For 7 crystals that contain gold, the minimum optical phonon frequencies given below were calculated with MACE-MPA-0 using MACE. The mean atomic mass needs no calculation beyond the formula itself.

```
crystal	min. optical phonon at Γ (cm⁻¹)	mean atomic mass (u)
NaAuO2 (P-3m1)	-274.30	63.0
Ba2Au3Sb3O8 (R32)	-190.43	84.9
AlAuS2 (P-3m1)	-85.67	72.0
MgAuP (Pnma)	-28.47	84.1
RbKAu2 (Heusler)	23.65	129.6
CuAuSn (I4/mmm)	25.54	126.4
InAu2Sn2Sb (P-4m2)	33.87	144.7
```

Comparing any two crystals, the one with the higher mean atomic mass usually has the higher minimum optical phonon frequency too. For Ba2Au3Sb3O8 and AlAuS2, the mean atomic mass is 84.9 u and 72.0 u, and the minimum optical phonon frequency is -190.43 cm⁻¹ and -85.67 cm⁻¹. Here the crystal with the higher mean atomic mass has the lower minimum optical phonon frequency, against the tendency.

Ba2Au3Sb3O8 and MgAuP have nearly the same mean atomic mass, 84.9 u and 84.1 u, but clearly different minimum optical phonon frequencies, -190.43 cm⁻¹ and -28.47 cm⁻¹. InAu2Sn2Sb has the highest minimum optical phonon frequency in the table, 33.87 cm⁻¹, and NaAuO2 the lowest, -274.30 cm⁻¹. Read the negative entries in the frequency table as imaginary frequencies. They mean the structure is not stable in the form shown.